Computed effective hole mass, effective electron mass and Young's modulus of crystals that contain thallium

The table below lists the effective hole mass, effective electron mass and Young's modulus of 7 crystals that contain thallium. All values were calculated with PBE in SIESTA 5.4.2.

```
crystal             hole mass (mₑ)  electron mass (mₑ)  Young's modulus (GPa)
Tl3Br2Cl (P-6m2)              0.44                 0.3                     15
KTlBr2 (P-3m1)                1.07                 0.4                     18
KTlI2 (P-3m1)                 1.08                 0.4                     14
KTlCl2 (P-3m1)                1.22                 0.5                     22
GaTlF4 (I-4m2)                1.49                 0.6                     14
Cs4In3TlI8 (P-3m1)            1.56                 0.4                     12
Cs4InTl3I8 (P-3m1)            1.91                 0.4                     12
```

Down the group, the Young's modulus decreases without interruption: KTlCl2 22 GPa, KTlBr2 18 GPa, KTlI2 14 GPa. On the whole, the crystals with the larger effective hole mass are those with the lower Young's modulus.

KTlCl2 and Tl3Br2Cl form an exception. The effective hole mass of KTlCl2 (1.22 mₑ) is larger than that of Tl3Br2Cl (0.44 mₑ). Even so, the Young's modulus of KTlCl2 (22 GPa) is higher than that of Tl3Br2Cl (15 GPa). A mean Young's modulus of 18 GPa holds for the 3 crystals that contain potassium. The rest have a mean of 13 GPa.